Calculated maximum instantaneous d-shell moment and maximum lasting d-shell moment for crystals of three elements

We calculate the maximum instantaneous d-shell moment and maximum lasting d-shell moment of 11 crystals of three elements with PBEsol+DMFT in w2dynamics 1.1.5 on the bands of Quantum ESPRESSO 7.5 and collect the values in the table below. The calculations start from structures already relaxed with r2SCAN. The DMFT results are for the paramagnetic state at 600 K. The mean atomic mass does not come from the calculations. It follows from the formula.

| crystal | max. instantaneous moment of a d shell (μB) | max. lasting moment of a d shell (μB) | mean atomic mass (u) |
|---|---|---|---|
| TiVN2 (P-3m1) | 1.976 | 0.92 | 31.71 |
| Ti4CN2 (I-4m2) | 1.549 | 0.18 | 33.07 |
| Rh2WO6 (P4_2/mnm) | 1.064 | 0.00 | 53.96 |
| VSb3N5 (Cm) | 1.584 | 0.04 | 54.03 |
| Al2CuRu (Cmme) | 1.389 | 0.14 | 54.64 |
| CsVCl3 (P6_3/mmc) | 3.005 | 2.91 | 58.04 |
| BaPdO3 (P6_3/mmc) | 1.109 | 0.00 | 58.35 |
| FePbO2 (Cmcm) | 3.746 | 3.67 | 73.76 |
| TiAlAu (half-Heusler) | 1.638 | 0.07 | 90.61 |
| Nb6InSn (Pm-3) | 1.751 | 0.20 | 98.87 |
| In3Ni2Au (Cmmm) | 0.963 | 0.07 | 109.80 |

In most pairs of crystals, the one with the larger maximum instantaneous d-shell moment also has the larger maximum lasting d-shell moment. VSb3N5 and Al2CuRu go against this tendency: VSb3N5 has the larger maximum instantaneous d-shell moment (1.584 μB against 1.389 μB), yet its maximum lasting d-shell moment is smaller (0.04 μB against 0.14 μB). BaPdO3 and In3Ni2Au form one more exception. BaPdO3 has the larger maximum instantaneous d-shell moment, 1.109 μB against 0.963 μB, but the maximum lasting d-shell moment of BaPdO3, at 0.00 μB, is smaller than the 0.07 μB we find for In3Ni2Au.